## The mean nearest-neighbour distance, density, formation energy and effective electron mass of crystals that contain tin

The table below lists the mean nearest-neighbour distance, density, formation energy and effective electron mass of 7 crystals that contain tin, all calculated with vdW-DF-cx in SIESTA. Calculations of this kind cannot tell us whether all of these crystals can actually be made, and some of them exist only on paper.

```
crystal	structure	mean nearest-neighbour distance (Å)	density (g/cm³)	formation energy (eV/atom)	electron mass (mₑ)
Hf2SiSnO8	Pmm2	1.81	3.312	-2.5908	1.1
Zn4SiSnO8	F-43m	1.90	5.868	-1.8069	0.2
ZnSnO3	Amm2	1.99	4.610	-1.4038	0.2
GeSnO2	Cmc2_1	2.03	5.807	-1.2932	0.3
MgZn2Sn3O6	P3m1	2.10	5.484	-1.4722	0.6
Li2ZnSnS4	I-4	2.38	3.144	-1.0759	0.4
Sn4Se3S	Pm	2.76	5.875	-0.5737	0.1
```

- For mean nearest-neighbour distance, Sn4Se3S sits at the upper end of the table with 2.76 Å and Hf2SiSnO8 at the lower end with 1.81 Å.
- Where the formation energy is higher, the mean nearest-neighbour distance is usually larger as well.
- The trend is not without exceptions. The formation energy of ZnSnO3 is higher than that of MgZn2Sn3O6, -1.4038 eV/atom compared with -1.4722 eV/atom, but the mean nearest-neighbour distance of ZnSnO3 is smaller: 1.99 Å against 2.10 Å.